Crystals that contain arsenic: minimum direct gaps

I ran PBE+D3(BJ) calculations in SIESTA on 9 crystals that contain arsenic to get their minimum direct gaps. The table gives the results. The geometries come from an earlier relaxation with PBE. Mean atomic masses follow from the formulas and are given here only for comparison.

| crystal | structure | mean atomic mass (u) | minimum direct gap (eV) |
|---|---|---|---|
| Zn2As2O7 | C2/m | 35.7 | 2.116 |
| Al2GaAsP2 | Imm2 | 43.4 | 1.635 |
| Al4InAs2P3 | R3m | 46.6 | 1.839 |
| Al3GaAs3P | R3m | 50.8 | 1.237 |
| Al3Ga2As5 | I-4m2 | 59.5 | 1.122 |
| Al2Ga3As5 | R3m | 63.8 | 0.729 |
| Sr4As2O | I4/mmm | 73.8 | 1.385 |
| AlIn4As3P2 | R3m | 77.3 | 0.168 |
| AlGa2Sb2As | Imm2 | 80.8 | 0.149 |

Zn2As2O7 has the largest minimum direct gap in the table, 2.116 eV, and AlGa2Sb2As the smallest, 0.149 eV. There is a tendency for the mean atomic mass to be lower in crystals whose minimum direct gap is larger, but it does not hold for every pair. Sr4As2O does not fit this: its minimum direct gap is larger than that of Al3Ga2As5 (1.385 eV against 1.122 eV), yet its mean atomic mass is higher (73.8 u against 59.5 u).